Below are 12 crystals of space group P1 with their Poisson's ratio, formation energy and mean nearest-neighbour distance. We computed them with SevenNet-0, using SevenNet 0.13.0. The column with mean atomic mass needs no calculation. The formula fixes it.

| crystal | Poisson's ratio | mean atomic mass (u) | formation energy (eV/atom) | mean nearest-neighbour distance (Å) |
|---|---|---|---|---|
| AlGaInSb3 | 0.33 | 96.1 | -0.022 | 2.7266 |
| Zn4Sn4Sb2AsP5 | 0.35 | 75.6 | -0.159 | 2.4737 |
| Ga3In3As5P | 0.31 | 79.9 | -0.279 | 2.5077 |
| Al2In4SbAs4P | 0.32 | 80.5 | -0.287 | 2.5251 |
| Ga5InAs5P | 0.31 | 72.4 | -0.328 | 2.4643 |
| Ga2CuAgTe3Se | 0.37 | 96.6 | -0.335 | 2.5515 |
| Si2GeSn3S12 | 0.28 | 48.3 | -0.373 | 2.2449 |
| Cs4Ga3BSe12 | 0.39 | 85.0 | -0.743 | 2.5948 |
| Mg4Si2GeSnN8 | 0.28 | 28.5 | -0.842 | 1.8808 |
| ZrSi2GeN4O2 | 0.30 | 30.8 | -1.398 | 1.7431 |
| SiGeSn2O8 | 0.24 | 38.8 | -1.785 | 1.7728 |
| ScAlGa4In2O12 | 0.32 | 38.6 | -2.160 | 1.9062 |

In Poisson's ratio, SiGeSn2O8 sits at the bottom with 0.24. Cs4Ga3BSe12 sits at the top with 0.39. A larger mean nearest-neighbour distance tends to go with a higher Poisson's ratio. Not all crystals follow this. AlGaInSb3 has a larger mean nearest-neighbour distance than Ga2CuAgTe3Se, 2.7266 Å against 2.5515 Å. Its Poisson's ratio, 0.33, is still lower than the 0.37 of Ga2CuAgTe3Se. The mean Poisson's ratio is 0.28 for the 4 crystals that contain germanium and 0.34 for the rest.